## Sheets that contain tungsten compared by layer spacing and band gap

Calculated values of layer spacing and band gap are tabulated for 15 sheets that contain tungsten. The method is PBE+D3(BJ) and the program GPAW.

```
crystal                              form  layer spacing (Å)  band gap (eV)
WO2                              4 layers             5.0368           1.12
NbWSn2S8                         2 layers             5.7827           0.00
WMo3Se4S4                        2 layers             6.1717           0.86
NbWSeS3                          2 layers             6.2048           0.00
TaWSe2S2                         2 layers             6.2431           0.00
W4TeS7                           2 layers             6.3243           1.03
WMo3Se7S                         2 layers             6.3361           1.13
CrWGe2Te6                        2 layers             6.4598           0.00
W2Mo2TeSe7                       2 layers             6.4718           1.10
WMoTe2S2                         3 layers             6.4754           0.00
WSe2        turned 180°, Se over a hollow             6.4974           1.37
WTeSe          parallel, Te over a hollow             6.6221           0.95
WTeC                             3 layers             7.4346           0.00
WMo3Te7Se                        2 layers            13.2623           0.00
W2Mo2Te7S                        2 layers            13.2801           0.00
```

The layer spacing does not follow the band gap in any evident way in these data. Of all the entries, W2Mo2Te7S has the largest layer spacing, at 13.2801 Å. The smallest is that of WO2, at 5.0368 Å.